For 6 crystals of space group Pc that contain oxygen, the table gives the lattice parameter b and lattice parameter a as calculated in SevenNet at the SevenNet-0+D3(BJ) level.

```
crystal,b (Å),a (Å)
HfGeO4,4.901,4.88
Al3InO6,5.113,4.96
HfTiO4,4.941,4.97
ZrHfO4,5.056,5.10
Ga3InO6,5.280,5.16
Sc3InO6,5.525,5.39
```

There is a tendency for the lattice parameter b to be larger when the lattice parameter a is larger. HfTiO4 and Al3InO6 run counter to this tendency. The lattice parameter a of HfTiO4 (4.97 Å) exceeds that of Al3InO6 (4.96 Å), whereas the lattice parameter b of HfTiO4 (4.941 Å) is smaller than that of Al3InO6 (5.113 Å). The lattice parameter a is largest for Sc3InO6, at 5.39 Å, and smallest for HfGeO4, at 4.88 Å. The 3 crystals that contain indium have a mean lattice parameter a of 5.17 Å, the others a mean of 4.98 Å.